The maximum shift of a host atom, defect formation energy and outward shift of the neighbours of 19 point defects in crystals that contain lithium were calculated with r2SCAN, using VASP, and are collected in the table.

```
crystal    crystal structure                                                       defect  max. shift of a host atom (Å)  defect formation energy (eV)  mean outward shift of neighbours (Å)
LiBO2                 P2_1/c                    O vacancy (3-fold site), cell of 31 atoms                           0.63                          6.30                                  -0.3
Li3AsO4               Pmn2_1                    O vacancy (site 3 of 3), cell of 31 atoms                           0.32                          3.47                                  -0.2
Ba2Li2CS               P-6m2                                  S vacancy, cell of 23 atoms                           0.12                          5.18                                  -0.1
Li3Bi                  Fm-3m                                 Bi vacancy, cell of 31 atoms                           0.17                          0.92                                  -0.1
Li3Ag                  Fm-3m           Ag-on-Li antisite (next to 8 Li), cell of 32 atoms                           0.05                          0.30                                  -0.1
LiZn3               P6_3/mmc                                 Li vacancy, cell of 23 atoms                           0.06                          0.55                                   0.0
Li2GaRh                F-43m                                 Rh vacancy, cell of 31 atoms                           0.22                          1.29                                   0.0
LiHg3               P6_3/mmc                                 Li vacancy, cell of 23 atoms                           0.06                          0.20                                   0.0
LiMg14Zr                Amm2                   Mg vacancy (site 1 of 7), cell of 31 atoms                           0.04                          0.90                                   0.0
LiMgAs          half-Heusler                          Mg-on-Li antisite, cell of 48 atoms                           0.07                          1.65                                   0.0
LiNbO3                   R3c                          Nb-on-Li antisite, cell of 40 atoms                           0.13                          2.82                                   0.0
Li2GePbS4              I-42m                                 Li vacancy, cell of 31 atoms                           0.26                          3.65                                   0.0
Li3MgAl4               P-4m2  Mg-on-Al antisite (next to 4 Al and 8 Li), cell of 32 atoms                           0.04                          0.10                                   0.0
LiH2N                    I-4                    H vacancy (site 2 of 2), cell of 31 atoms                           1.13                          2.27                                   0.0
LiHS                  Pmc2_1                    H vacancy (site 1 of 2), cell of 23 atoms                           0.09                          1.56                                   0.1
KLi2PS4                I-42m                            S-on-P antisite, cell of 32 atoms                           0.10                          3.89                                   0.1
Li2S            antifluorite                                 Li vacancy, cell of 47 atoms                           0.18                          1.39                                   0.1
LiRuBi2O6                 R3                   Bi vacancy (site 1 of 2), cell of 29 atoms                           0.72                          4.76                                   0.2
Li2ZrTeO6                 R3                                 Te vacancy, cell of 39 atoms                           0.52                         13.88                                   0.3
```

- Averaged over the 5 crystals that contain oxygen, the maximum shift of a host atom is 0.46 Å. For the remaining crystals, the mean is 0.18 Å.
- The data show a tendency for the maximum shift of a host atom to be larger in crystals whose defect formation energy is higher.
- The S vacancy in Ba2Li2CS and the H vacancy in LiH2N run counter to this trend. The defect formation energy is 5.18 eV for the S vacancy in Ba2Li2CS and 2.27 eV for the H vacancy in LiH2N, whereas the maximum shift of a host atom is 0.12 Å and 1.13 Å, so that the maximum shift of a host atom of the S vacancy in Ba2Li2CS is smaller despite its higher defect formation energy.

The defects are neutral, and their energies refer to atoms exchanged with the pure elements.